### Mean nearest-neighbour distance and surface energy in films with (001) faces, calculated values

Calculated data: mean nearest-neighbour distance and surface energy of 16 films with (001) faces. Method: MEAM. Program: LAMMPS.

```
crystal        crystal structure    film  mean nearest-neighbour distance (Å)  surface energy (J/m²)
Mo(001)                      bcc   7.8 Å                               2.7240                    2.9
Rh(001)                      fcc  23.0 Å                               2.6868                    2.9
Pt2Mo(001)                  Immm  16.7 Å                               2.7109                    2.7
Fe2Ni(001)                I4/mmm  22.2 Å                               2.5201                    2.5
FeCo(001)                   Imma  11.9 Å                               2.4317                    2.5
MnFe2Co2(001)               C2/m   8.9 Å                               2.3947                    2.2
Ti2Pd3(001)                 Cmcm   6.9 Å                               2.6740                    2.2
Ni3Pt2(001)                 C2/m  12.6 Å                               2.5142                    2.0
Ni3Pt(001)                  C2/c   3.7 Å                               2.4567                    1.9
Ni3Pd2(001)                 Immm   6.6 Å                               2.5247                    1.8
NiPd(001)                   C2/m  13.0 Å                               2.5761                    1.8
Ni5Pd(001)                  P2/m  18.3 Å                               2.5091                    1.6
Ni2Pt(001)                  P2/m  18.8 Å                               2.5151                    1.6
CoCu2(001)                I4/mmm  11.2 Å                               2.5005                    1.4
Cu5Pt(001)                  P2/m  18.7 Å                               2.5519                    1.1
Mg(001)                      fcc  11.3 Å                               3.1738                    0.8
```

The largest mean nearest-neighbour distance is that of Mg(001), at 3.1738 Å. The smallest mean nearest-neighbour distance is that of MnFe2Co2(001), at 2.3947 Å. No clear trend connects surface energy with mean nearest-neighbour distance for these crystals.